The table below lists the mean nearest-neighbour distance, effective electron mass and effective hole mass of 12 crystals that contain gallium, calculated with LDA in VASP.

```
crystal	mean nearest-neighbour distance (Å)	electron mass (mₑ)	hole mass (mₑ)
AlGaIn2O6 (R3)	1.9604	0.238	1.89
AlGaIn6N8 (P3m1)	1.9906	0.064	0.19
Lu2ScGaO6 (P-6m2)	2.0121	0.833	1.40
YGaInN3 (Cm)	2.0308	0.338	1.72
Y2ScGaN4 (Pm)	2.0521	0.422	0.92
ScAlGaN3 (Imm2)	2.0531	0.476	0.51
Ga7AsP6 (R3m)	2.3402	0.305	0.23
Ga7InP8 (P3m1)	2.3502	0.181	0.34
AlGa2In3P6 (Cm)	2.3848	0.117	0.19
La2AlGaS6 (C2/m)	2.4647	0.432	0.49
Ga4In4Se7S (P3m1)	2.5120	0.077	0.13
AlGaAg2Te4 (I-4)	2.6400	0.071	0.15
```

Values of the mean nearest-neighbour distance extend from 2.6400 Å in the case of AlGaAg2Te4 to 1.9604 Å in the case of AlGaIn2O6. Crystals with a larger effective hole mass generally have a smaller mean nearest-neighbour distance. Compared with AlGaIn6N8, ScAlGaN3 has a larger effective hole mass (0.51 mₑ versus 0.19 mₑ) but a larger mean nearest-neighbour distance (2.0531 Å versus 1.9906 Å), contrary to the general pattern.